## Density and estimated Vickers hardness results for crystals that contain silicon

For 9 crystals that contain silicon, the density and estimated Vickers hardness were calculated at the GFN1-xTB level in tblite. The results are tabulated below.

```
crystal	density (g/cm³)	estimated Vickers hardness (GPa)
SiC (I2_12_12_1)	2.88	12.9
Si4GeSn (I-4m2)	3.53	4.9
SiGe (zinc blende)	3.61	5.9
SiGe (P-3m1)	3.62	5.7
Si5GeSn2 (Pm)	3.82	4.4
SiSn (P6_3mc)	4.43	3.1
Si2Ge3Sn (I-4m2)	4.43	4.8
SiSn (C2/m)	4.45	3.7
Si2GeSn3 (I-4m2)	4.84	3.2
```

A higher estimated Vickers hardness mostly went together with a lower density. SiSn (C2/m) and SiSn (P6_3mc) went against this trend. SiSn (C2/m) had the higher estimated Vickers hardness of the two (3.7 GPa against 3.1 GPa), yet its density was higher: 4.45 g/cm³ against 4.43 g/cm³. Averaged over the 6 crystals that contain tin, the estimated Vickers hardness was 4.0 GPa. For the rest it was 8.2 GPa. The estimated Vickers hardness ranged from 3.1 GPa for SiSn (P6_3mc) to 12.9 GPa for SiC.